Calculated density, formation energy and volume per atom for crystals of three elements

The table lists 11 crystals of three elements with their density, formation energy and volume per atom. We calculated these values with r2SCAN+D3(BJ), using VASP 6.6.1. The mean atomic mass column requires no calculation. The formula alone determines it.

```
crystal   structure  density (g/cm³)  formation energy (eV/atom)  volume per atom (Å³)  mean atomic mass (u)
Pt8TeSe7        R3m            11.64                     -0.3278                19.983                 140.1
Pt2Se3S      P2_1/m             8.89                     -0.4563                20.511                 109.9
Sn2Se3S      P2_1/m             5.48                     -0.4690                25.582                  84.4
Mo2Se3S      Pmn2_1             6.44                     -0.8258                19.814                  76.8
WSnS4         P-6m2             5.94                     -0.5100                20.067                  71.8
P8TeSe11         P1             3.99                     -0.0398                25.890                  62.2
GeSeS        P2_1/m             4.77                     -0.2536                21.314                  61.2
P8Se11O          P1             3.85                     -0.1761                24.425                  56.6
ZrSnS4           Cm             4.05                     -1.1563                23.132                  56.4
ZnSnO3          R32             6.80                     -1.7860                11.330                  46.4
As3H5O10        P-1             3.62                     -1.2073                 9.925                  21.7
```

A higher formation energy usually goes with a larger volume per atom in this set. Compare Pt8TeSe7 with ZrSnS4. The formation energy is higher for Pt8TeSe7 (-0.3278 eV/atom against -1.1563 eV/atom). The volume per atom is smaller for Pt8TeSe7 (19.983 Å³ against 23.132 Å³). At 25.890 Å³, P8TeSe11 shows the largest volume per atom of the set. As3H5O10 shows the smallest, with 9.925 Å³. For the 3 crystals that contain oxygen, the volume per atom averages 15.227 Å³. For the others, it averages 22.037 Å³.